# Calculated values of volume per atom and density for crystals that contain gadolinium

The table lists the volume per atom and density of 13 crystals that contain gadolinium, calculated with PBE in VASP 6.6.1. The values of mean atomic mass were taken from the formulas and were not part of the computed results.

\begin{tabular}{lrrr}
\hline
crystal & volume per atom (Å³) & density (g/cm³) & mean atomic mass (u) \\
\hline
GdScO3 (Pnma) & 12.7 & 6.55 & 50.0 \\
GdN (CsCl type) & 14.0 & 10.16 & 85.6 \\
GdN (WC type) & 15.5 & 9.20 & 85.6 \\
GdN (rock salt) & 15.5 & 9.19 & 85.6 \\
GdN (I4mm) & 15.5 & 9.18 & 85.6 \\
GdRuAsO (P4/nmm) & 16.9 & 8.56 & 87.3 \\
GdMn3 (Cu3Au type) & 17.6 & 7.59 & 80.5 \\
GdN (wurtzite) & 18.1 & 7.85 & 85.6 \\
GdN (P6\_3/mmc) & 18.1 & 7.84 & 85.6 \\
GdIrF (P4/mmm) & 19.4 & 10.52 & 122.8 \\
GdAu2H (P4/mmm) & 22.7 & 10.08 & 138.0 \\
Gd3Ru (P6/mmm) & 24.9 & 9.56 & 143.2 \\
Gd3Ru (Im-3m) & 27.4 & 8.67 & 143.2 \\
\hline
\end{tabular}

In most cases, a larger volume per atom was accompanied by a higher mean atomic mass. An exception was GdMn3, whose volume per atom of 17.6 Å³ exceeded the 14.0 Å³ of GdN (CsCl type), while its mean atomic mass of 80.5 u was lower than the 85.6 u of GdN (CsCl type). The 3 crystals that contain ruthenium had a mean volume per atom of 23.1 Å³, compared with 16.9 Å³ for the remainder.